## Point defects in crystals that contain silicon compared by outward shift of the neighbours, defect formation energy and maximum shift of a host atom

We calculated the outward shift of the neighbours, defect formation energy and maximum shift of a host atom of 12 point defects in crystals that contain silicon with SevenNet-0, using SevenNet, and collect the values below.

| crystal | crystal structure | defect | mean outward shift of neighbours (Å) | defect formation energy (eV) | max. shift of a host atom (Å) |
|---|---|---|---|---|---|
| Zr2HfTiSi4 | Pm | Hf vacancy, cell of 31 atoms | −0.01 | 3.00 | 0.065 |
| Si3GeO8 | Cmmm | Ge-on-Si antisite (site 1 of 2), cell of 24 atoms | 0.07 | 3.23 | 0.085 |
| TiTaSi2C4 | P3m1 | Ta vacancy, cell of 31 atoms | 0.06 | 5.73 | 0.117 |
| Ni8Si3Ge | Pm | Si vacancy (site 3 of 3), cell of 23 atoms | 0.00 | 2.26 | 0.160 |
| FeSi | P2_13 | Si-on-Fe antisite, cell of 32 atoms | 0.03 | −0.09 | 0.163 |
| Si3Ge3N8 | R3 | N vacancy (next to 3 Ge), cell of 27 atoms | −0.18 | 1.48 | 0.178 |
| ZrHfSi2O8 | I-4m2 | O vacancy (site 2 of 2), cell of 35 atoms | −0.19 | 6.07 | 0.215 |
| LaAlSi | I4_1md | La-on-Al antisite, cell of 30 atoms | 0.16 | 1.82 | 0.262 |
| Si3Ge4 | R3m | Ge vacancy (site 6 of 8), cell of 41 atoms | −0.31 | 1.35 | 0.323 |
| SiGe7Sn2 | Cm | Sn vacancy (next to 3 Ge and 1 Si), cell of 29 atoms | −0.41 | 1.30 | 0.505 |
| SiGeSn2 | P3m1 | Sn vacancy (site 3 of 4), cell of 31 atoms | −0.37 | 1.85 | 0.764 |
| Si5Ge3 | Cm | Ge vacancy (site 1 of 3), cell of 31 atoms | −0.64 | 1.86 | 2.230 |

As the outward shift of the neighbours grows, the maximum shift of a host atom tends to fall, though not in every case. The La-on-Al antisite in LaAlSi and the Hf vacancy in Zr2HfTiSi4 go against this tendency. The La-on-Al antisite in LaAlSi has the larger outward shift of the neighbours (0.16 Å against −0.01 Å), yet its maximum shift of a host atom, 0.262 Å, is larger than that of the Hf vacancy in Zr2HfTiSi4, 0.065 Å. The La-on-Al antisite in LaAlSi reaches the largest outward shift of the neighbours in the table (0.16 Å), while the Ge vacancy in Si5Ge3 has the smallest (−0.64 Å).